Calculated elastic constant C12, elastic constant C13 and elastic constant C33 of crystals of space group I4/mmm

This table holds calculated elastic constant C12, elastic constant C13 and elastic constant C33 for 11 crystals of space group I4/mmm. The method was PET-OMat-S, run in UPET.

```
crystal	C12 (GPa)	C13 (GPa)	C33 (GPa)
CoIr2Si6	99.1	159.8	215
Mn2CoNi12Pd	77.3	147.6	245
Nb2CrN3	268.2	145.1	473
Nb2Cr2C3	119.2	93.0	557
CuPdSn	87.9	87.1	132
GdFe2Ge2	57.4	86.5	124
La2FeO4	68.9	73.7	211
YAl8Co4	66.8	49.8	264
SrVP2	39.0	47.1	137
Al4In	48.6	46.2	82
ScFe5Sn2C2	39.5	-14.5	194
```

- In elastic constant C13, CoIr2Si6 leads the table with 159.8 GPa. ScFe5Sn2C2 comes last with −14.5 GPa.
- Where the elastic constant C12 is higher, the elastic constant C13 is mostly higher too.
- Nb2CrN3 is an exception. Its elastic constant C12 is higher than that of CoIr2Si6, 268.2 GPa against 99.1 GPa. Yet its elastic constant C13 is lower, 145.1 GPa against 159.8 GPa.
- The mean elastic constant C13 is 119.1 GPa for the 3 crystals that contain cobalt. It is 70.5 GPa for the remaining ones.